Calculated mean nearest-neighbour distance and surface energy for films with (10-10) faces

Below are the mean nearest-neighbour distance and surface energy for 11 films with (10-10) faces. All values were calculated with WC using SIESTA.

| crystal | crystal structure | film | mean nearest-neighbour distance (Å) | surface energy (J/m²) |
|---|---|---|---|---|
| ZrN(10-10) | NiAs type | 8.2 Å | 2.2303 | 2.5 |
| MnBi(10-10) | NiAs type | 7.5 Å | 2.7717 | 0.9 |
| CuAuSn2(10-10) | P-3m1 | 3.7 Å | 2.6319 | 0.8 |
| NiTe(10-10) | NiAs type | 3.4 Å | 2.5980 | 0.8 |
| ZnSnF6(10-10) | R-3 | 7.6 Å | 1.9560 | 0.8 |
| Na2LiF3(10-10) | P-3m1 | 5.5 Å | 2.0353 | 0.7 |
| ZnS(10-10) | wurtzite | 13.1 Å | 2.2987 | 0.6 |
| CdS(10-10) | P6_3mc | 10.9 Å | 2.4747 | 0.5 |
| CdSn2Te3(10-10) | P-3m1 | 11.6 Å | 2.9606 | 0.5 |
| CdSe(10-10) | wurtzite | 14.9 Å | 2.6123 | 0.3 |
| HgS(10-10) | wurtzite | 14.4 Å | 2.5149 | 0.3 |

Comparing the surface energy with the mean nearest-neighbour distance does not reveal any clear pattern here. CdSn2Te3(10-10) has the largest mean nearest-neighbour distance in the table, 2.9606 Å, and ZnSnF6(10-10) the smallest, 1.9560 Å.